VASP 6.6.1 calculations with r2SCAN supplied the work function and maximum atomic spin moment of the 10 films with (11-20) faces tabulated below. Structural relaxation preceded these calculations and was done with PBEsol.

| crystal | crystal structure | film | work function (eV) | max. spin moment of an atom (μB) |
|---|---|---|---|---|
| TaVN2(11-20) | P-6m2 | 4.3 Å | 4.1 | 1.1 |
| CoNi(11-20) | WC type | 7.3 Å | 4.3 | 2.1 |
| MnSb(11-20) | NiAs type | 8.0 Å | 4.4 | 3.8 |
| CoRh(11-20) | R-3m | 7.8 Å | 4.4 | 2.2 |
| CoNiCu(11-20) | P3m1 | 4.9 Å | 4.4 | 2.0 |
| CrTe(11-20) | NiAs type | 4.0 Å | 4.4 | 3.9 |
| Cr2SbTe(11-20) | P-6m2 | 6.0 Å | 4.5 | 3.8 |
| MnAlPt(11-20) | P6_3/mmc | 6.4 Å | 4.7 | 4.0 |
| Ni3Cu2Pt(11-20) | – | 7 Å, Pt at the surface | 4.8 | 0.9 |
| NiPt(11-20) | WC type | 5.4 Å | 4.9 | 1.1 |

Between Ni3Cu2Pt(11-20), at 0.9 μB, and MnAlPt(11-20), at 4.0 μB, lie all other maximum atomic spin moments of the table. In this set, the maximum atomic spin moment does not follow the work function in any recognizable way. Split by whether they contain nickel, the crystals give mean maximum atomic spin moments of 1.5 μB for the 4 that do and 3.1 μB for the others.